Table of density and volume per atom for crystals of space group Fmmm

Using VASP 6.6.1 and LDA, we obtained the density and volume per atom of 9 crystals of space group Fmmm, listed in the table that follows. The mean atomic mass listed alongside is simply derived from each formula.

| crystal | density (g/cm³) | volume per atom (Å³) | mean atomic mass (u) |
|---|---|---|---|
| H | 0.1 | 15.7 | 1.0 |
| B | 2.8 | 6.5 | 10.8 |
| Si | 3.2 | 14.8 | 28.1 |
| HBr | 3.3 | 20.4 | 40.5 |
| Li5Pb3 | 6.7 | 20.4 | 82.0 |
| Nb2Ru | 10.0 | 15.8 | 95.6 |
| Sn | 7.7 | 25.5 | 118.7 |
| I | 6.0 | 35.1 | 126.9 |
| Hg | 14.1 | 23.6 | 200.6 |

Crystals with a higher mean atomic mass mostly show a higher density too, although not every pair need follow this. Compare I and Nb2Ru. I has the higher mean atomic mass, 126.9 u against 95.6 u, yet the density of I, at 6.0 g/cm³, is lower than the 10.0 g/cm³ of Nb2Ru.

The lower density of I comes from its larger volume per atom. It has 35.1 Å³, compared with 15.8 Å³ for Nb2Ru, and this outweighs its heavier atoms. Of all the entries, Hg reaches the highest density (14.1 g/cm³), while H has the lowest density (0.1 g/cm³).

LDA usually gives volumes slightly smaller than measured, and so densities that are slightly too high.